## How films with (110) faces compare in minimum direct gap and electron affinity

What follows are the calculated minimum direct gap and electron affinity of 9 films with (110) faces. The method was PBE, and the program was CP2K 2026.2.

\begin{tabular}{lrrrr}
\hline
crystal & crystal structure & film & minimum direct gap (eV) & electron affinity (eV) \\
\hline
ReMoTe2S2(110) & Imm2 & 10.2 Å & 0.3 & 4.431 \\
AgInTe2(110) & I-42d & 9.1 Å & 1.0 & 4.185 \\
Zn2TeS(110) & – & 9 Å, S at the surface & 1.1 & 4.427 \\
InSb(110) & zinc blende & 4.7 Å & 1.3 & 3.786 \\
NbNO(110) & I4\_1md & 7.0 Å & 1.9 & 4.455 \\
Ge(110) & diamond & 4.0 Å, H-capped & 2.0 & 3.240 \\
KAg3Se2(110) & C2/m & 4.2 Å & 2.2 & 2.652 \\
Na2BrF(110) & P4/mmm & 11.2 Å & 4.4 & 2.082 \\
K2SiF6(110) & Fm-3m & 8.8 Å & 6.6 & 1.722 \\
\hline
\end{tabular}

The electron affinity and the minimum direct gap mostly pull in opposite directions. A larger electron affinity usually comes with a smaller minimum direct gap. NbNO(110) and AgInTe2(110) break the pattern. The electron affinity of NbNO(110), 4.455 eV, is larger than the 4.185 eV of AgInTe2(110). Even so, its minimum direct gap is larger: 1.9 eV against 1.0 eV. At the top of the electron affinity scale sits NbNO(110), with 4.455 eV. At the bottom sits K2SiF6(110), with 1.722 eV.